Using LDA in GPAW, the band gaps were calculated for 14 crystals of three elements, and these values make up the table below. These calculations start from crystal structures which had been relaxed with rev-vdW-DF2 beforehand. The mean atomic mass in the table is not a result of the calculations, since it follows directly from the chemical formula.

| crystal | mean atomic mass (u) | band gap (eV) |
|---|---|---|
| Mo2SnTe6 (P-3m1) | 119.6 | 0.000 |
| TaWSe4 (P-6m2) | 113.4 | 0.000 |
| Mo4Te5Se3 (P3m1) | 104.9 | 0.172 |
| Sn4Se3S (Pmm2) | 93.0 | 0.201 |
| Re2SeS3 (P3m1) | 91.3 | 0.000 |
| GaInSe2 (P-6m2) | 85.6 | 0.260 |
| Sn2PbO3 (P4/nmm) | 82.1 | 0.411 |
| PtSnS4 (P3m1) | 73.7 | 0.594 |
| VGe2As (R3m) | 67.8 | 0.000 |
| CrWS4 (P-6m2) | 60.7 | 0.150 |
| TiSnS4 (P-3m1) | 49.1 | 0.268 |
| ZnGeN2 (P-6m2) | 41.5 | 0.000 |
| GeSiC2 (Amm2) | 31.2 | 1.425 |
| Si4GeC3 (Pmm2) | 27.6 | 0.000 |

Comparing the mean atomic mass with the band gap, no clear relation between the two can be seen for these crystals.